We calculated the maximum atomic spin moments of 8 crystals that contain manganese with PBE, using the unnamed plane-wave code. The results are shown in the table below. Before these calculations, the crystal structures had been relaxed with PBEsol. Unlike the other columns, the mean atomic mass needs no calculation of this kind. We can work it out from the formula alone.

| crystal | structure | mean atomic mass (u) | max. spin moment of an atom (μB) |
|---|---|---|---|
| MnFeNi2 | Pmmm | 57.0 | 2.784 |
| LaMnZn2 | P4/mmm | 81.2 | 3.347 |
| MnTe | NiAs type | 91.3 | 3.804 |
| MnCuTe2 | P4/mmm | 93.4 | 3.843 |
| Mn3Co2PtSb3 | P3m1 | 93.7 | 3.351 |
| Mn3Cu2PtSb3 | P3m1 | 94.7 | 3.871 |
| Mn3PtRu2Sb3 | P3m1 | 103.0 | 3.477 |
| Mn3Au2PtSb3 | P3m1 | 124.3 | 4.117 |

Of all the crystals in the table, Mn3Au2PtSb3 has the largest maximum atomic spin moment, at 4.117 μB, and MnFeNi2 has the smallest maximum atomic spin moment, at 2.784 μB. There is a tendency in the table: where the maximum atomic spin moment is larger, the mean atomic mass is usually higher as well. It is a tendency, not a strict law, so some crystals may not follow it. One exception is given by MnTe and Mn3Co2PtSb3, with values of maximum atomic spin moment of 3.804 μB and 3.351 μB and values of mean atomic mass of 91.3 u and 93.7 u. Here the crystal with the larger maximum atomic spin moment, MnTe, has the lower mean atomic mass.